## Density, formation energy and mean nearest-neighbour distance of crystals of space group C2/m

The table lists the density, formation energy and mean nearest-neighbour distance of 8 crystals of space group C2/m, calculated with SevenNet-0+D3(BJ) in SevenNet 0.13.0. Mean atomic masses are taken from the formulas, not from the calculations.

\begin{tabular}{lrrrr}
\hline
crystal & density (g/cm³) & formation energy (eV/atom) & mean atomic mass (u) & mean nearest-neighbour distance (Å) \\
\hline
AlInSi2O7 & 4.31 & -2.6452 & 28 & 1.701 \\
ScAl2Cu3O6 & 4.94 & -2.1994 & 32 & 1.885 \\
ScGa2Cu3O6 & 5.59 & -1.7076 & 39 & 1.895 \\
ScIn2Cu3O6 & 5.72 & -1.5773 & 47 & 1.922 \\
YCu3Bi2O6 & 6.63 & -1.3856 & 66 & 1.951 \\
Sr2TaInO6 & 6.92 & -2.8094 & 57 & 2.112 \\
RbAuBr3 & 5.31 & -1.0641 & 104 & 2.682 \\
Sb2Te3 & 6.79 & -0.0982 & 125 & 2.920 \\
\hline
\end{tabular}

The highest formation energy belongs to Sb2Te3 with -0.0982 eV/atom, the lowest formation energy to Sr2TaInO6 with -2.8094 eV/atom. Crystals with higher formation energies mostly have higher mean atomic masses as well. Compare ScAl2Cu3O6 and Sr2TaInO6. With -2.1994 eV/atom, the formation energy of ScAl2Cu3O6 is higher than the -2.8094 eV/atom of Sr2TaInO6, yet its mean atomic mass, 32 u, is lower than 57 u.